Band gap, mean nearest-neighbour distance, minimum optical phonon frequency and maximum zone-centre phonon frequency without LO shift of crystals that contain yttrium

The table below lists the band gap, mean nearest-neighbour distance, minimum optical phonon frequency and maximum zone-centre phonon frequency without LO shift of 9 crystals that contain yttrium. All values were calculated with PBEsol in VASP 6.6.1.

| crystal | structure | band gap (eV) | mean nearest-neighbour distance (Å) | min. optical phonon at Γ (cm⁻¹) | max. phonon at Γ, no LO shift (cm⁻¹) |
|---|---|---|---|---|---|
| CaYGeH | P-6m2 | 0.00 | 2.48 | -53.3 | 1208.6 |
| YGaO3 | P3m1 | 1.36 | 2.00 | 101.6 | 666.6 |
| YScAl2N4 | P-42m | 1.71 | 2.00 | 168.8 | 648.4 |
| Y2Ga3N5 | Immm | 0.33 | 2.17 | -333.3 | 644.8 |
| YAlIn2N4 | Cmmm | 0.47 | 2.20 | 91.8 | 597.2 |
| Y3CdN | Pm-3m | 0.00 | 2.58 | 100.5 | 373.1 |
| YInP2 | P4/mmm | 0.00 | 2.76 | 31.3 | 283.1 |
| CaYAsS | P4/mmm | 0.00 | 2.85 | 107.7 | 254.1 |
| BaY2Zr | P-6m2 | 0.00 | 3.33 | 19.8 | 167.6 |

In most cases, a larger mean nearest-neighbour distance was accompanied by a smaller band gap. An exception to this tendency was YAlIn2N4: its mean nearest-neighbour distance was larger than that of Y2Ga3N5 (2.20 Å against 2.17 Å), yet its band gap was larger (0.47 eV against 0.33 eV). Imaginary phonon frequencies were recorded in the table as negative values, and they indicated that the structure could not be stable in this form.